## Calculated substitution energy, distance to the site's neighbours and change in volume per atom of mercury-doped crystals that contain arsenic

We calculated the substitution energy, distance to the site's neighbours and change in volume per atom of 17 mercury-doped crystals that contain arsenic with PBEsol, using the unnamed code, and collected the results in the table below.

| crystal | crystal structure | defect | substitution energy (eV) | mean distance to neighbours (Å) | change in volume (%) |
|---|---|---|---|---|---|
| InAs | rock salt | Hg-doped, cell of 32 atoms | 0.55 | 2.8421 | 0.017 |
| Ga3AlAs4 | Pm-3m | Hg-doped, cell of 32 atoms | 1.03 | 2.7704 | 1.420 |
| AlGaIn2Sb3As | Cm | Hg-doped, cell of 32 atoms | 0.68 | 2.7170 | −0.607 |
| Zn2Sn2SbAs3 | C2 | Hg-doped, cell of 32 atoms | 0.59 | 2.6425 | 1.457 |
| AlGaIn2SbAs3 | Pm | Hg-doped, cell of 32 atoms | 1.05 | 2.6322 | 0.713 |
| CdSiAs2 | I-42d | Hg-doped, cell of 40 atoms | 0.39 | 2.6284 | 0.075 |
| ZnCdSi2As4 | I-4 | Hg-doped, cell of 64 atoms | 0.65 | 2.6104 | 0.702 |
| Al2In3As5 | R3m | Hg-doped, cell of 40 atoms | 0.99 | 2.5904 | −0.258 |
| Ga4InAs5 | R3m | Hg-doped, cell of 40 atoms | 1.31 | 2.5834 | 0.710 |
| AlGa2In2As5 | R3m | Hg-doped, cell of 30 atoms | 1.02 | 2.5818 | −0.486 |
| GaAs | wurtzite | Hg-doped, cell of 36 atoms | 1.42 | 2.5733 | 0.998 |
| Ga5As4P | Cm | Hg-doped, cell of 30 atoms | 1.48 | 2.5704 | 1.202 |
| Al4As3P | Amm2 | Hg-doped, cell of 64 atoms | 1.93 | 2.5658 | 0.539 |
| Al2Ga4As5N | Pm | Hg-doped, cell of 24 atoms | 1.54 | 2.5425 | 1.328 |
| Cu3AsS4 | Pmn2_1 | Hg-doped, cell of 32 atoms | 0.88 | 2.5332 | 3.294 |
| In2AsN | R3m | Hg-doped, cell of 28 atoms | 1.07 | 2.4452 | −0.132 |
| AlAsN2O | Cc | Hg-doped, cell of 30 atoms | 7.37 | 2.1869 | 2.424 |

Broadly speaking, the crystals whose substitution energy is higher are the ones whose distance to the site's neighbours is smaller. The trend does not hold for Hg-doped Ga4InAs5 and Hg-doped Cu3AsS4. The substitution energy is 1.31 eV for Hg-doped Ga4InAs5 and 0.88 eV for Hg-doped Cu3AsS4, while the distance to the site's neighbours is 2.5834 Å for Hg-doped Ga4InAs5, which is larger than the 2.5332 Å of Hg-doped Cu3AsS4.

Hg-doped Ga3AlAs4 is another exception: its substitution energy is higher than that of Hg-doped ZnCdSi2As4 (1.03 eV against 0.65 eV), yet its distance to the site's neighbours is larger (2.7704 Å against 2.6104 Å). Looking at the substitution energy, Hg-doped AlAsN2O comes out on top with 7.37 eV, and Hg-doped CdSiAs2 comes last with 0.39 eV.